We calculated the band gaps of 15 crystals of space group Pm that contain nitrogen with LDA, using VASP. The table collects the results. The geometries come from an earlier relaxation with PBE, not from the method used for the values. Unlike the other columns, the mean atomic mass is taken from the formula alone.

```
crystal      mean atomic mass (u)  band gap (eV)
Ta2WCN2                      97.6           0.00
Ta2NbCN2                     82.5           0.00
ZrTa2CN2                     82.2           0.00
TiTa2CN2                     75.0           0.00
TaNb3N4                      64.5           0.00
NbCr2RuCN                    54.0           0.00
ZnSnN2                       53.0           0.00
AlGaIn2N4                    47.8           0.80
Ga3InN4                      47.5           0.83
HfSiGe3SnN8                  46.8           1.39
YGa3N4                       44.3           1.13
Si2GeSn3N8                   42.6           1.21
Si5PbN8                      32.8           1.46
ZrSi5N8                      24.6           2.50
Si5GeN8                      23.2           3.82
```

Crystals with a larger band gap mostly have a lower mean atomic mass. YGa3N4 and HfSiGe3SnN8 are one counterexample. The band gap of HfSiGe3SnN8 (1.39 eV) is larger than that of YGa3N4 (1.13 eV), but the mean atomic mass of HfSiGe3SnN8 (46.8 u) is higher than that of YGa3N4 (44.3 u).